We calculate the formation energy and maximum atomic spin moment of 9 crystals of space group P2_1/m with PBE+U in VASP 6.6.1 and collect the values in the table below.

```
crystal	formation energy (eV/atom)	max. spin moment of an atom (μB)
EuTiB3	-0.43	6.73
Cr2S3O10	-1.85	3.76
CaTi2CrO7	-3.10	2.16
Mn3PdO7	-1.46	3.40
V2MnCrO6	-2.27	4.59
Ca2CrAs2O9	-2.38	2.24
YVF7	-3.71	0.99
NbMnPb2O6	-2.15	3.89
Ca2NbVO6	-3.16	1.82
```

Crystals with a larger maximum atomic spin moment mostly have a higher formation energy as well. V2MnCrO6 breaks the pattern relative to Mn3PdO7. Its maximum atomic spin moment is larger (4.59 μB against 3.40 μB), and still its formation energy is lower (−2.27 eV/atom against −1.46 eV/atom). Averaged over the 3 crystals that contain vanadium, the formation energy is −3.05 eV/atom. The remaining crystals average −1.90 eV/atom.